### Computed electron affinity and minimum direct gap for films with (110) faces

The following table holds 7 films with (110) faces together with their electron affinity and minimum direct gap, all calculated by me with AM05 in SIESTA 5.4.2.

```
crystal	crystal structure	film	electron affinity (eV)	minimum direct gap (eV)
InN(110)	zinc blende	8.9 Å	4.6	0.592
GaAs(110)	zinc blende	16.0 Å	3.8	0.936
Ba2PtH6(110)	Cmce	5.4 Å	1.2	2.248
HfO2(110)	I4_1/amd	4.2 Å	2.1	3.022
ZrNF(110)	half-Heusler	3.6 Å	2.0	3.639
NaBr(110)	rock salt	6.3 Å	1.8	3.687
Li2ClF(110)	P4/mmm	16.5 Å	0.8	6.433
```

The electron affinity and the minimum direct gap tend to move in opposite directions: where the electron affinity is larger, the minimum direct gap is mostly smaller. The tendency does not hold for ZrNF(110) and Ba2PtH6(110): although the electron affinity of ZrNF(110) (2.0 eV) is larger than that of Ba2PtH6(110) (1.2 eV), the minimum direct gap of ZrNF(110) (3.639 eV) is larger than that of Ba2PtH6(110) (2.248 eV). In this table InN(110) has the largest electron affinity, 4.6 eV, and Li2ClF(110) the smallest, 0.8 eV.